Density and mean nearest-neighbour distance: results for crystals that contain sodium

This table holds density and mean nearest-neighbour distance for 12 crystals that contain sodium. The calculations used MACE-MPA-0 as implemented in MACE.

```
crystal        structure  density (g/cm³)  mean nearest-neighbour distance (Å)
CsRb6Na5O12         Pmm2              3.3                                 2.10
Na2PClO8              P3              1.3                                 1.62
NaSbSe2             R-3m              4.7                                 2.95
NaAg2        cubic Laves              6.0                                 3.02
Cs2NaCrF6          Fm-3m              4.3                                 2.26
NaScNb2O6         P4/mmm              4.5                                 2.15
NaAlTe2           I4/mcm              4.3                                 2.87
Na2ZnSiO4             Pc              3.2                                 1.86
NaInO             P4_222              3.9                                 2.22
NaBF4               Cmcm              2.4                                 1.57
Na3CuI4             R-3m              4.2                                 3.12
NaLi3Cu4O4          Imm2              3.8                                 1.93
```

The density and the mean nearest-neighbour distance mostly go together: a higher density usually means a larger mean nearest-neighbour distance. Compare NaScNb2O6 and Na3CuI4. NaScNb2O6 has a higher density (4.5 g/cm³, against 4.2 g/cm³ for Na3CuI4), but a smaller mean nearest-neighbour distance (2.15 Å, against 3.12 Å).